Films with (11-20) faces: surface energy and band gap

The following table gives the surface energy and band gap of 15 films with (11-20) faces, as calculated with PBEsol in VASP 6.6.1.

```
crystal             crystal structure    film  surface energy (J/m²)  band gap (eV)
WMoN2(11-20)                    P-6m2   4.3 Å                   2.33           0.00
ScAlInN3(11-20)                  P3m1   6.2 Å                   2.09           0.32
MnAlPt(11-20)                P6_3/mmc   8.6 Å                   1.88           0.00
Zr3Hf(11-20)                    P-6m2   9.5 Å                   1.87           0.00
YAlN2(11-20)                     R-3m   9.6 Å                   1.87           1.36
PdRuSi4(11-20)                   R-3m   8.0 Å                   1.40           0.00
NbInSi2(11-20)                    R3m   6.9 Å                   1.13           0.00
HoScSb2(11-20)                   R-3m   4.2 Å                   0.80           0.00
AlInAsP(11-20)                    R3m  10.2 Å                   0.69           0.86
AlIn4AsP4(11-20)                  R3m   8.3 Å                   0.65           1.27
Ga2InP3(11-20)                   P3m1   3.9 Å                   0.61           1.77
LaAlH6(11-20)                    R-3m  16.1 Å                   0.55           2.06
InCuSe2(11-20)                    R3m   6.1 Å                   0.38           0.24
MgCd4Te2Se3(11-20)                R3m   6.6 Å                   0.34           1.62
Mg2Cd3Te5(11-20)                  R3m   6.9 Å                   0.33           1.82
```

On the whole, the surface energy decreased as the band gap increased, so that crystals with a larger band gap mostly had a lower surface energy. A comparison of ScAlInN3(11-20) and NbInSi2(11-20) gave a contrary result: ScAlInN3(11-20) had a larger band gap (0.32 eV, against 0.00 eV for NbInSi2(11-20)), but its surface energy was higher (2.09 J/m², against 1.13 J/m²). Another exception involved YAlN2(11-20) and InCuSe2(11-20). Although YAlN2(11-20) had the larger band gap, at 1.36 eV against 0.24 eV for InCuSe2(11-20), its surface energy of 1.87 J/m² was higher than the 0.38 J/m² found for InCuSe2(11-20). Of the crystals in the table, WMoN2(11-20) had the highest surface energy, at 2.33 J/m², and Mg2Cd3Te5(11-20) the lowest, at 0.33 J/m². Among the crystals in the table, 3 contain nitrogen. Their mean surface energy was 2.10 J/m², while that of the others was 0.89 J/m².